Formation energy, Poisson's ratio and elastic constant C13 of crystals that contain nitrogen

Here you find 8 crystals that contain nitrogen with their formation energy, Poisson's ratio and elastic constant C13, all calculated with PET-MAD-S 1.6+D3(BJ) using UPET 0.3.1.

| crystal | structure | formation energy (eV/atom) | Poisson's ratio | C13 (GPa) |
|---|---|---|---|---|
| GaBN2 | P-6m2 | 0.01 | 0.40 | 3 |
| InBPN | P3m1 | -0.28 | 0.32 | 61 |
| Al3GaPN3 | P6_3mc | -1.07 | 0.27 | 97 |
| Zn3Si2GeN6 | P31m | -0.57 | 0.27 | 85 |
| MgGeN2 | P3m1 | -0.60 | 0.25 | 57 |
| Si3Ge3N8 | R-3m | -0.71 | 0.19 | 88 |
| SrCa2SbN | P4/mmm | -1.29 | 0.18 | 21 |
| YSc4N5 | I4/mmm | -2.21 | 0.17 | 76 |

I see a tendency for formation energy and Poisson's ratio to go up together, with some exceptions. Not every pair fits. The Poisson's ratio of MgGeN2 is lower than that of Al3GaPN3 (0.25 against 0.27), although the formation energy of MgGeN2 is higher (-0.60 eV/atom against -1.07 eV/atom). Of all entries, GaBN2 has the highest formation energy, at 0.01 eV/atom, and YSc4N5 the lowest, at -2.21 eV/atom.